**Formation energy and minimum direct gap across crystals of space group R3m that contain oxygen**

Here are calculated formation energy and minimum direct gap for 7 crystals of space group R3m that contain oxygen. The calculations were done with PBEsol in Quantum ESPRESSO. I took the mean atomic mass straight from the formula, not from the calculations.

| crystal | formation energy (eV/atom) | mean atomic mass (u) | minimum direct gap (eV) |
|---|---|---|---|
| Sr2SeSO2 | −1.7556 | 53 | 0.47 |
| GaInO3 | −1.8045 | 47 | 1.62 |
| LiSbSO | −0.9656 | 44 | 2.00 |
| HfSi3O8 | −2.9267 | 33 | 4.58 |
| Si3SnO8 | −2.3944 | 28 | 3.24 |
| ZrSi3O8 | −2.8997 | 25 | 4.63 |
| TiSi3O8 | −2.8852 | 22 | 4.41 |

Crystals with a higher formation energy mostly have a smaller minimum direct gap, though not in every case. One case against the trend: for LiSbSO the formation energy is −0.9656 eV/atom and the minimum direct gap is 2.00 eV, for Sr2SeSO2 the formation energy is −1.7556 eV/atom and the minimum direct gap is 0.47 eV. The higher formation energy here comes with the larger minimum direct gap. For the crystals that contain silicon, 4 in all, the minimum direct gap averages 4.21 eV. For the remaining ones it averages 1.36 eV.